## Films that contain phosphorus: electron affinity and minimum direct gap

For 13 films that contain phosphorus, the electron affinity and minimum direct gap were calculated with PBEsol in GPAW 26.7.0 and are given in the table. The crystal structures were relaxed with PBE before these calculations.

```
crystal           crystal structure    film  electron affinity (eV)  minimum direct gap (eV)
AlGa2SbP2(11-20)               P3m1   6.1 Å                    4.87                      0.3
SrIn2SbP(11-20)              P6_3mc   8.8 Å                    3.45                      0.3
LiMgP(10-10)                  P-62m  22.7 Å                    3.62                      0.6
Al4GaP5(100)                    I-4   4.4 Å                    4.88                      0.7
Ga2PN(11-20)                    R3m   5.3 Å                    4.60                      0.8
InP(10-10)                 wurtzite  14.6 Å                    4.28                      0.9
InBP2(11-20)                   P3m1   7.3 Å                    4.32                      1.0
Ga6AsP5(100)                     C2  17.6 Å                    4.26                      1.0
AuPS4(100)                      I-4   6.6 Å                    4.97                      1.2
Ga2SbP(11-20)                  P3m1   8.3 Å                    3.80                      1.2
Al4GaAs2P3(100)                Imm2   7.9 Å                    4.27                      1.3
AlGaSbP(11-20)                  R3m   4.1 Å                    3.77                      1.6
AlGaIn2P4(11-20)               P3m1   4.0 Å                    3.63                      2.1
```

Sorting by the electron affinity does not bring the minimum direct gap into any recognisable order.